Here are maximum atomic spin moments for 15 crystals that contain nickel. The calculations used LDA and were carried out in SIESTA 5.4.2. Geometries were taken from a PBEsol relaxation done beforehand. Unlike the other columns, the mean atomic mass needs no calculation. It is fixed by the formula.

```
crystal      structure  max. spin moment of an atom (μB)  mean atomic mass (u)
MgCr4NiO8        F-43m                               2.6                  29.9
FeNiB2           I-4m2                               0.9                  34.0
Al2Co2NiCu       P-4m2                               1.5                  49.0
Al4CoNiRh2      P4/mmm                               0.0                  53.9
Fe4Ni3            I4mm                               2.5                  57.1
MnFeNi6          Fm-3m                               3.1                  57.9
MnFe2Ni9          Cmmm                               3.2                  57.9
Y3Ni13B2        P6/mmm                               0.0                  58.4
CoNiRu            I4mm                               0.0                  72.9
Fe2Ni4PdPt        Pmm2                               3.0                  81.0
Fe2Ni2Pt          R-3m                               2.7                  84.8
MnFe3Ni2Pt2       Amm2                               3.1                  91.3
Fe3CoNi5Pt3       Pmmm                               2.9                  92.1
In3Ni4Au         P-6m2                               0.5                  97.0
Fe3Ni5Pt3Ir       Pmmm                               2.9                 103.2
```

For the 9 crystals that contain iron, the maximum atomic spin moment averages 2.7 μB. For all others it averages 0.8 μB. In this table, maximum atomic spin moment and mean atomic mass show no clear relation.

Whether all of these crystals can be made is not shown by these calculations. Some have never been made.